Calculated band gaps of crystals that contain oxygen

In the table, calculated values of the band gaps are given for 10 crystals that contain oxygen. The calculations were performed with GPAW 26.7.0 at the LDA level. Structural relaxation had been performed with PBEsol before the calculations reported here. Unlike the other quantities, the mean atomic mass follows from the composition alone and was not obtained from the calculations.

| crystal | mean atomic mass (u) | band gap (eV) |
|---|---|---|
| TaWO4 (Cmmm) | 71 | 0.000 |
| Li4VInO6 (Cm) | 24 | 2.499 |
| Si3GeO8 (P-4) | 24 | 5.056 |
| Al3BiO6 (Pm) | 39 | 1.016 |
| HfWO4 (Cmmm) | 71 | 0.000 |
| Li8SO3 (Pm-3m) | 11 | 3.219 |
| MgZn3O4 (Pmm2) | 36 | 1.181 |
| ScGaCu2O4 (P312) | 38 | 1.638 |
| ZrNb3O8 (Pmmm) | 41 | 0.000 |
| KLaSn2O6 (I-42m) | 51 | 1.660 |

Where the mean atomic mass is higher, the band gap is mostly smaller. A departure from this tendency is seen for KLaSn2O6 and Al3BiO6. Although the mean atomic mass of KLaSn2O6 (51 u) is higher than that of Al3BiO6 (39 u), its band gap is larger, at 1.660 eV against 1.016 eV.